Using GPAW 26.7.0 with RPBE+D3, the densities of states near the Fermi level of 6 crystals that contain lithium were calculated, and they are listed in the following table. All structures used here had first been relaxed with PBEsol. The mean atomic mass in the table is not a calculated result but follows directly from the formula.

```
crystal                mean atomic mass (u)  DOS within 0.2 eV of the Fermi level (states/eV per atom)
LiAu2H6 (P321)                         45.2                                                      0.107
LiAg2H6 (P321)                         25.4                                                      0.115
LiCu2H6 (P321)                         15.6                                                      0.117
LiIn2H6 (P321)                         27.0                                                      0.137
Na2LiH6 (P-62m)                         6.6                                                      0.252
LiGaAu (half-Heusler)                  91.2                                                      0.427
```

For these crystals, knowing the density of states near the Fermi level says little about the mean atomic mass. The density of states near the Fermi level decreases at every step in the series LiCu2H6 0.117 states/eV per atom, LiAg2H6 0.115 states/eV per atom, LiAu2H6 0.107 states/eV per atom, where one element is replaced by the next one down its group. The highest density of states near the Fermi level belongs to LiGaAu, at 0.427 states/eV per atom, while LiAu2H6 has the lowest, at 0.107 states/eV per atom.